Distance to the site's neighbours, change in volume per atom and density of states near the Fermi level of point defects in crystals that contain calcium from calculation

The distance to the site's neighbours, change in volume per atom and density of states near the Fermi level in this table belong to 9 point defects in crystals that contain calcium and result from calculations with PBEsol in VASP.

| crystal | crystal structure | defect | mean distance to neighbours (Å) | change in volume (%) | DOS within 0.4 eV of the Fermi level (states/eV per atom) |
|---|---|---|---|---|---|
| CaTi2S4 | P2/m | 25% Pb | 2.740 | 7.5 | 0.41 |
| CaCdAu2 | Heusler | Li-doped, cell of 32 atoms | 3.029 | 0.3 | 0.38 |
| CaFe2As2 | I4/mmm | Co-doped, cell of 25 atoms | 2.299 | -0.1 | 0.62 |
| SrCaMg4 | P6_3mc | 12.5% Cd | 3.046 | -2.6 | 0.71 |
| Ca2Mg3In | R-3m | Sn-doped, cell of 24 atoms | 3.067 | -0.8 | 0.58 |
| Ca2SnPCl3 | P4/mmm | Si-doped, cell of 28 atoms | 2.837 | 0.7 | 0.10 |
| CaCu5 | P6/mmm | Y-doped, cell of 36 atoms | 3.086 | -0.3 | 0.41 |
| CaPd2 | cubic Laves | 12.5% Hf | 3.125 | -1.2 | 0.56 |
| CaRh2 | cubic Laves | Mg-doped, cell of 24 atoms | 3.050 | -1.1 | 0.99 |

The change in volume per atom ranges from -2.6 % for SrCaMg4 with 12.5% Cd up to 7.5 % for CaTi2S4 with 25% Pb. As the density of states near the Fermi level rises, the change in volume per atom tends to fall. Co-doped CaFe2As2 does not fit this tendency: its density of states near the Fermi level is higher than that of CaPd2 with 12.5% Hf (0.62 states/eV per atom against 0.56 states/eV per atom), yet its change in volume per atom is larger, -0.1 % against -1.2 %.